For 8 crystals that contain bismuth, the band gaps were calculated with HSE06@PBE using GPAW, and the results are given in the following table. These calculations were based on structures that had earlier been relaxed with PBE. No calculation was needed for the mean atomic mass, which was derived from the formula of each crystal.

| crystal | band gap (eV) | mean atomic mass (u) |
|---|---|---|
| TaBi3O7 (P-1) | 3.7 | 83.6 |
| Ca6BiSbN2 (Fm-3m) | 1.3 | 59.9 |
| Na4Ta2NbBiO12 (I4/mmm) | 2.7 | 47.4 |
| LaBiS3 (P3m1) | 2.3 | 88.8 |
| Na3BiSbCl9 (P3m1) | 3.3 | 51.3 |
| NaGe2BiP4 (I-4) | 0.4 | 62.6 |
| LiBiO3 (R-3) | 2.4 | 52.8 |
| BiF3 (Fm-3m) | 6.0 | 66.5 |

The largest band gap in the table was that of BiF3 (6.0 eV), and the smallest was that of NaGe2BiP4 (0.4 eV). Across these crystals, the band gap varied without any evident pattern with respect to the mean atomic mass.